### Crystals of space group Cm that contain chlorine: band gaps

Here we collect calculated band gaps for 11 crystals of space group Cm that contain chlorine. The calculations used LDA and were run in GPAW. Before these calculations, the structures were relaxed with a different method, PBE+D3(BJ). The mean atomic mass in the table is not a result of the calculations. It follows directly from the formula.

\begin{tabular}{lrr}
\hline
crystal & band gap (eV) & mean atomic mass (u) \\
\hline
VInN2Cl2 & 1.24 & 44.1 \\
MgCdBr2Cl2 & 3.03 & 61.2 \\
CuBrCl & 0.00 & 59.6 \\
VBrCl & 0.80 & 55.4 \\
ReMoP2Cl2 & 0.00 & 69.2 \\
ZnCuAsCl & 0.00 & 59.8 \\
As2P5Cl3 & 0.00 & 41.1 \\
Ga4N3Cl3 & 1.78 & 42.7 \\
MgHgBr2Cl2 & 1.95 & 75.9 \\
Zr2CdHgP3Cl3 & 0.35 & 69.5 \\
CaMgBr2Cl2 & 4.16 & 49.2 \\
\hline
\end{tabular}

We see no clear trend connecting the mean atomic mass to the band gap here. Averaged over the 3 crystals that contain magnesium, the band gap is 3.05 eV. For the remaining crystals the mean is 0.52 eV.